Below are 10 crystals that contain potassium with their elastic constant C44 and static permittivity, calculated with PBEsol using VASP.

\begin{tabular}{lrrr}
\hline
crystal & structure & C44 (GPa) & static relative permittivity \\
\hline
KLi2Sb & Heusler & 12.2 & 17 \\
KLiTa2O6 & R3 & 12.0 & 13 \\
KMgSb & P4/nmm & 11.5 & 13 \\
K2PdC2 & P-3m1 & 5.9 & 11 \\
K3I2Br & P4/mmm & 3.1 & 10 \\
Rb2KTaO8 & I-42m & 10.7 & 10 \\
KLiTe & P6\_3/mmc & 14.0 & 9 \\
KCl & CsCl type & 7.3 & 8 \\
KLi2AsO4 & I-42m & 31.5 & 7 \\
CsKTe & half-Heusler & 3.7 & 7 \\
\hline
\end{tabular}

In this set, the static permittivity and the elastic constant C44 seem to vary independently of each other. Of all entries, KLi2AsO4 has the highest elastic constant C44 (31.5 GPa) and K3I2Br the lowest elastic constant C44 (3.1 GPa).